## Calculated Debye temperature, density of states near the Fermi level and bulk modulus for crystals that contain palladium

For 6 crystals that contain palladium, the table gives the Debye temperature, density of states near the Fermi level and bulk modulus as calculated in CP2K at the optB88-vdW level.

```
crystal,structure,elastic Debye temperature (K),DOS within 0.2 eV of the Fermi level (states/eV per atom),bulk modulus (GPa)
PdGe,Pnma,287,0.26,110
LuPd2Sn,Heusler,214,0.46,117
Hf2Pd,I4/mmm,258,0.64,139
ScPd3,Cu3Au type,341,0.71,154
Zr2Pd,I4/mmm,301,0.72,128
PdTe,zinc blende,52,0.91,65
```

- The bulk modulus ranges from 65 GPa for PdTe to 154 GPa for ScPd3.
- The bulk modulus and the Debye temperature tend to rise together: a higher bulk modulus usually comes with a higher Debye temperature.
- The tendency does not hold for LuPd2Sn and PdGe. Although LuPd2Sn has a higher bulk modulus (117 GPa against 110 GPa), its Debye temperature of 214 K is lower than the 287 K of PdGe.